The density and mean nearest-neighbour distance of 13 crystals of three elements were determined by PBE calculations in CP2K and are presented below. Values of the mean atomic mass follow from the formula of each crystal and are not calculation results.

| crystal | structure | density (g/cm³) | mean nearest-neighbour distance (Å) | mean atomic mass (u) |
|---|---|---|---|---|
| Li2SO | P6_3mc | 2.03 | 2.0368 | 15 |
| GeSiC2 | P3m1 | 4.55 | 1.9214 | 31 |
| MgGa2O4 | spinel | 4.93 | 2.0149 | 33 |
| Si7Ge8Sn | P-4m2 | 4.05 | 2.4499 | 56 |
| AlBiO3 | R3m | 8.21 | 1.9692 | 57 |
| GaBiO3 | R32 | 7.99 | 2.1158 | 65 |
| Si4GeSn3 | R3m | 4.24 | 2.5255 | 68 |
| LaLuO3 | P3m1 | 8.02 | 2.2941 | 72 |
| TaNbN2 | P-6 | 10.89 | 2.0787 | 75 |
| La2PtO4 | I4/mmm | 8.24 | 2.2507 | 77 |
| Zn4TeSe3 | P-43m | 5.16 | 2.5238 | 78 |
| GeSnSe2 | Pm | 5.42 | 2.7266 | 87 |
| TlSbTe2 | R-3m | 6.90 | 3.2015 | 145 |

The mean nearest-neighbour distance generally follows the mean atomic mass, being larger in crystals whose mean atomic mass is higher. This tendency is not without exceptions. Although TaNbN2 has the higher mean atomic mass (75 u against 56 u for Si7Ge8Sn), its mean nearest-neighbour distance of 2.0787 Å is smaller than that of Si7Ge8Sn, 2.4499 Å. Likewise, La2PtO4 does not follow the trend when compared with Si4GeSn3: its mean atomic mass is higher (77 u against 68 u), whereas its mean nearest-neighbour distance, at 2.2507 Å, is smaller than the 2.5255 Å of Si4GeSn3.